The following table collects calculated volume per atom, Poisson's ratio and minimum optical phonon frequency for 17 crystals that contain germanium. We obtain them with SevenNet-l3i5 in SevenNet. We take the mean atomic mass from the chemical formula. No calculation is needed for it.

| crystal | structure | volume per atom (Å³) | mean atomic mass (u) | Poisson's ratio | min. optical phonon at Γ (cm⁻¹) |
|---|---|---|---|---|---|
| SiGeSn2O8 | Pm | 10.65 | 38.8 | 0.2722 | 120.57 |
| GeCO4 | Cc | 11.53 | 24.8 | 0.1970 | 78.64 |
| SiGePb2O8 | C2/m | 11.62 | 53.6 | 0.2791 | 63.02 |
| Co3IrSi3Ge | R3 | 12.00 | 65.7 | 0.3362 | 87.61 |
| Ni6Pd2Si3Ge | Pm | 12.25 | 60.2 | 0.3888 | 73.64 |
| Mn2Co4HgGe | R-3m | 12.53 | 77.4 | 0.4071 | 63.13 |
| Ni2SiGe | P2_1/m | 12.86 | 54.5 | 0.3713 | 112.04 |
| Si3GeC2 | Cm | 13.64 | 30.2 | 0.2941 | 70.63 |
| CoW3Si6Ge2 | C2/m | 13.75 | 77.0 | 0.3337 | 70.74 |
| Al2Pt9Ge | P-3m1 | 15.25 | 156.9 | 0.3679 | −44.21 |
| NiPt3Si2Ge2 | Pm | 15.25 | 105.7 | 0.4085 | 37.04 |
| Pt4SiGe | Pmc2_1 | 15.52 | 146.8 | 0.4538 | 27.52 |
| SiGeP2O | P2_1 | 18.30 | 35.7 | 0.1595 | 80.13 |
| MgScGe | P6_3/mmc | 19.58 | 47.3 | 0.3833 | −78.16 |
| Si7Ge3Pb2 | Cm | 23.95 | 69.1 | 0.3435 | 35.17 |
| Ge3Pb | P-4m2 | 28.33 | 106.3 | 0.3741 | 51.07 |
| BaMgGe | half-Heusler | 33.08 | 78.1 | 0.3623 | 145.90 |

The lowest Poisson's ratio belongs to SiGeP2O (0.1595), the highest Poisson's ratio to Pt4SiGe (0.4538). The Poisson's ratio and the mean atomic mass tend to rise together: a higher Poisson's ratio usually comes with a higher mean atomic mass. Compare MgScGe with CoW3Si6Ge2: the Poisson's ratio is 0.3833 for MgScGe and 0.3337 for CoW3Si6Ge2, while the mean atomic mass is 47.3 u and 77.0 u. So the crystal with the higher Poisson's ratio here has the lower mean atomic mass. If we average over the 4 crystals that contain oxygen, we obtain a Poisson's ratio of 0.2270. The remaining crystals give 0.3711. Compare Al2Pt9Ge and BaMgGe: the Poisson's ratio is 0.3679 and 0.3623, nearly equal, while the mean atomic mass is 156.9 u and 78.1 u.

Where the table gives a negative frequency, the mode is in fact imaginary. The structure then does not sit at a stable point in this form. The results do not tell us whether each of these crystals can be made. Some are known only on paper.